## Calculated volume per atom and density for crystals of space group Cmcm that contain tin

Here are 15 crystals of space group Cmcm that contain tin. The columns show volume per atom and density. These are calculated values. The method is PET-OMat-S, and the program is UPET. The atomic mass column needs no calculation. The formula fixes it.

| crystal | mean atomic mass (u) | volume per atom (Å³) | density (g/cm³) |
|---|---|---|---|
| KSn | 78.9 | 42.19 | 3.106 |
| BaSn | 128.0 | 40.80 | 5.210 |
| CaSn | 79.4 | 30.80 | 4.281 |
| Na9Sn4 | 52.4 | 28.90 | 3.013 |
| Ge3Sn | 84.1 | 27.01 | 5.173 |
| Si3Sn | 50.7 | 23.70 | 3.555 |
| Ca3SnH2 | 40.2 | 22.19 | 3.006 |
| NiAgAu2Sn2 | 133.0 | 19.97 | 11.057 |
| CuAgAu2Sn2 | 133.8 | 19.90 | 11.164 |
| Ti3Sn | 65.6 | 18.04 | 6.036 |
| MnCu2Sn | 75.2 | 14.98 | 8.334 |
| Ni2AuSn | 108.3 | 14.85 | 12.104 |
| CdSn2O5 | 53.7 | 14.72 | 6.063 |
| SnPbO3 | 74.8 | 14.69 | 8.454 |
| NiCu2Sn | 76.1 | 13.82 | 9.145 |

The top value of the volume per atom belongs to KSn: 42.19 Å³. The bottom value belongs to NiCu2Sn: 13.82 Å³. The volume per atom and the density tend to move in opposite directions. A larger volume per atom usually comes with a lower density. Not every pair fits. BaSn has the larger volume per atom, 40.80 Å³ compared with 22.19 Å³ for Ca3SnH2. Its density, 5.210 g/cm³, is higher than the 3.006 g/cm³ of Ca3SnH2. BaSn is the denser crystal, although its atoms have more room. The mean atomic mass settles it. It is 128.0 u for BaSn and 40.2 u for Ca3SnH2. Density equals mean atomic mass over volume per atom. The larger mass outweighs the larger volume. Consider the crystals that contain nickel. There are 3 of them. On average their volume per atom is 16.21 Å³, against 24.83 Å³ for the others.